Calculations with MACE at the MACE-MPA-0 level have now been completed for 15 crystals of space group P1, and the table gives their shear modulus, density and Debye temperature. As for the mean atomic mass, it is given by the formula rather than computed.

<table>
<tr><th>crystal</th><th>shear modulus (GPa)</th><th>mean atomic mass (u)</th><th>density (g/cm³)</th><th>elastic Debye temperature (K)</th></tr>
<tr><td>RuOs3GeSn3</td><td>75.3</td><td>138</td><td>13.64</td><td>306</td></tr>
<tr><td>Si2As3PO14</td><td>73.3</td><td>27</td><td>4.08</td><td>632</td></tr>
<tr><td>CaMgGe4O10</td><td>70.0</td><td>32</td><td>4.69</td><td>569</td></tr>
<tr><td>Ti5V3O16</td><td>69.2</td><td>27</td><td>4.07</td><td>618</td></tr>
<tr><td>AlIn5WO12</td><td>60.4</td><td>51</td><td>6.92</td><td>427</td></tr>
<tr><td>Na2Ga2Si3GeO12</td><td>59.0</td><td>27</td><td>3.97</td><td>571</td></tr>
<tr><td>Sc3AlGa4O12</td><td>57.5</td><td>32</td><td>4.50</td><td>525</td></tr>
<tr><td>Al3PdPt3Ge</td><td>49.8</td><td>106</td><td>11.80</td><td>280</td></tr>
<tr><td>AlInSO2</td><td>35.1</td><td>41</td><td>4.11</td><td>379</td></tr>
<tr><td>MgZn2CdO4</td><td>26.7</td><td>41</td><td>4.90</td><td>325</td></tr>
<tr><td>GaIn5As4N2</td><td>26.5</td><td>81</td><td>5.82</td><td>250</td></tr>
<tr><td>Na2Li2B2O5</td><td>26.4</td><td>15</td><td>2.28</td><td>513</td></tr>
<tr><td>PdPt3Te7Se</td><td>25.1</td><td>139</td><td>9.40</td><td>188</td></tr>
<tr><td>Si2GeSn3O12</td><td>17.1</td><td>38</td><td>3.87</td><td>274</td></tr>
<tr><td>Na3AgGe2S6</td><td>10.8</td><td>43</td><td>2.85</td><td>222</td></tr>
</table>

In general, the mean atomic mass is lower where the Debye temperature is higher, with some exceptions. The trend does not hold for RuOs3GeSn3 and Na3AgGe2S6. Although RuOs3GeSn3 has the higher Debye temperature (306 K against 222 K), its mean atomic mass is higher: 138 u against 43 u. Among these crystals, Si2As3PO14 has the highest Debye temperature (632 K) and PdPt3Te7Se the lowest (188 K). The 10 crystals that contain oxygen have a mean Debye temperature of 483 K, and the others one of 249 K.